This table contains calculated values of the ionisation energy, electron affinity and mean nearest-neighbour distance for 14 films that contain germanium. The calculations were made with PBEsol in GPAW.

```
crystal	crystal structure	film	ionisation energy (eV)	electron affinity (eV)	mean nearest-neighbour distance (Å)
Ge3Sn3S4O8(001)	–	8 Å, S at the surface	6.228	5.771	1.99
In2Ge2O7(110)	C2/m	15.7 Å	7.413	5.813	1.84
Cu2GeSe3(010)	Cc	11.8 Å	4.929	4.748	2.37
MgGeO3(0001)	R-3	4.6 Å	5.056	1.688	1.90
Ge3Te2S(010)	Cm	8.1 Å	4.807	4.097	2.61
Si3Ge4C(010)	Cm	3.8 Å	4.949	4.472	2.10
SiGe5C6(10-10)	P31m	4.8 Å	4.838	4.718	1.69
GeTe(10-10)	–	7 Å, Te at the surface	4.265	4.197	2.78
Ge2SnTe3(010)	Cm	8.5 Å	4.538	4.048	2.80
GeO2(100)	rutile	6.6 Å	8.480	6.102	1.86
HfGeTe4(110)	Cmc2_1	3.8 Å	5.066	3.887	2.68
GeSnTeS(11-20)	R3m	6.2 Å	4.542	4.174	2.56
Ge2TeS(11-20)	R3m	6.0 Å	4.781	4.246	2.49
GeSnO4(100)	P-42_1m	9.2 Å	7.975	6.343	1.90
```

Among the crystals listed, the mean nearest-neighbour distance is largest for Ge2SnTe3(010) at 2.80 Å and smallest for SiGe5C6(10-10) at 1.69 Å. Crystals with a larger mean nearest-neighbour distance tend to have a lower ionisation energy. An exception is Ge3Sn3S4O8(001): its mean nearest-neighbour distance is larger than that of SiGe5C6(10-10) (1.99 Å against 1.69 Å), yet its ionisation energy is higher (6.228 eV against 4.838 eV).